Below are calculated formation energy and Debye temperature for 12 crystals of space group P4/mmm. The values come from PET-OMat-S calculations run in UPET 0.3.1.

\begin{tabular}{lrr}
\hline
crystal & formation energy (eV/atom) & elastic Debye temperature (K) \\
\hline
ZrHfN2 & -1.8092 & 516.8 \\
Sc3GaN4 & -1.4499 & 777.8 \\
NaLaAsI & -1.2590 & 220.9 \\
TiAlPt2 & -0.9628 & 297.7 \\
BaPd2Bi2 & -0.4889 & 144.4 \\
NbPtSi2 & -0.4629 & 264.0 \\
ScNbGa2 & -0.3980 & 383.4 \\
Ni2IrRuSi8 & -0.3948 & 372.9 \\
TaMoC2 & -0.2462 & 562.5 \\
Al3NiAg2 & -0.2320 & 267.8 \\
AlSnAsSe & -0.2148 & 302.8 \\
FeNi2Mo & -0.0011 & 455.1 \\
\hline
\end{tabular}

Formation energy and Debye temperature show no consistent trend with respect to each other here. Splitting the table into the 3 crystals that contain nickel and the rest gives mean formation energies of -0.2093 eV/atom and -0.8102 eV/atom.